Calculated ionisation energy, minimum direct gap and electron affinity of films that contain nitrogen

The table below holds the ionisation energy, minimum direct gap and electron affinity for 8 films that contain nitrogen. All values are computed with rev-vdW-DF2 in CP2K. I took the crystal structures as relaxed with PBEsol and did not relax them again.

```
crystal          crystal structure    film  ionisation energy (eV)  minimum direct gap (eV)  electron affinity (eV)
CsCSN(100)                    Pnma   4.0 Å                     5.7                      3.9                    1.76
MgSiN2(110)                  I-42d   8.1 Å                     5.6                      2.6                    3.12
TaNO(001)                     C2/m  12.8 Å                     6.3                      1.8                    4.58
Ga3AlN4(11-20)                P3m1   4.7 Å                     5.7                      1.4                    4.36
InAlN2(110)                  I-42d   8.3 Å                     5.4                      1.0                    4.51
CaScTlN2(11-20)                R3m   3.4 Å                     3.3                      1.0                    2.40
MgSnN2(11-20)                 P3m1   6.8 Å                     5.4                      0.5                    4.93
Sc3In2N5(100)                 C2/m  18.6 Å                     4.1                      0.2                    3.89
```

- The minimum direct gap is largest for CsCSN(100), at 3.9 eV, and smallest for Sc3In2N5(100), at 0.2 eV.
- As a rule, the minimum direct gap is larger where the ionisation energy is higher, though not in every case.
- TaNO(001) has a higher ionisation energy than CsCSN(100) (6.3 eV against 5.7 eV), yet its minimum direct gap is smaller (1.8 eV against 3.9 eV).